# Calculated formation energy, lattice parameter a and band gap for crystals of space group Ia-3

The 6 crystals of space group Ia-3 in the table come with their formation energy, lattice parameter a and band gap. These are PBEsol results from Quantum ESPRESSO. The mean atomic mass follows directly from each formula.

```
crystal  formation energy (eV/atom)  mean atomic mass (u)    a (Å)  band gap (eV)
La2O3                        −3.482                  65.2  11.2912          3.440
Y2O3                         −3.679                  45.2  10.5447          4.133
Ga2O3                        −1.924                  37.5   9.2945          2.487
Mn2O3                        −1.681                  31.6   9.3832          0.000
Sc2O3                        −3.667                  27.6   9.7873          3.870
Al2O3                        −3.070                  20.4   8.9169          5.296
```

A larger band gap mostly goes with a lower formation energy here. Al2O3 and Sc2O3 go against this tendency. Al2O3 has the larger band gap (5.296 eV against 3.870 eV), but its formation energy is higher (−3.070 eV/atom against −3.667 eV/atom). The formation energy ranges from −3.679 eV/atom for Y2O3 to −1.681 eV/atom for Mn2O3. The series Sc2O3 −3.667 eV/atom, Y2O3 −3.679 eV/atom, La2O3 −3.482 eV/atom changes one element down a group. The formation energy rises at some steps and falls at others. With PBEsol, calculated band gaps usually come out below the measured values.